**Volume per atom, maximum atomic spin moment and Fermi velocity of crystals that contain iron from calculation**

The table lists 10 crystals that contain iron with their volume per atom, maximum atomic spin moment and Fermi velocity, calculated with PBEsol in VASP.

```
crystal             volume per atom (Å³)  max. spin moment of an atom (μB)  mean Fermi velocity (×10⁵ m/s)
FePt3 (Cmmm)                       14.34                             3.084                           3.698
Ti2FeMo (P2/m)                     13.93                             0.000                           3.198
VFe2Sn (Heusler)                   12.84                             0.583                           1.430
ZnFeCuMo (P4mm)                    12.82                             2.435                           3.482
Fe2Pt (I4/mmm)                     12.72                             2.699                           3.281
AlFe2Rh (P4/mmm)                   12.23                             2.069                           2.786
ZnFeO2 (P-6m2)                     11.39                             3.581                           1.727
Fe3Mo (Cu3Au type)                 11.27                             0.657                           3.151
Fe2Ni (P-3m1)                      10.98                             2.444                           2.866
MnFe (Cmme)                        10.68                             2.137                           2.418
```

Of all entries, ZnFeO2 has the largest maximum atomic spin moment (3.581 μB) and Ti2FeMo has the smallest (0.000 μB). Knowing the Fermi velocity of a crystal in this table says little about its maximum atomic spin moment. A mean maximum atomic spin moment of 1.031 μB holds for the 3 crystals that contain molybdenum, against 2.371 μB for the rest.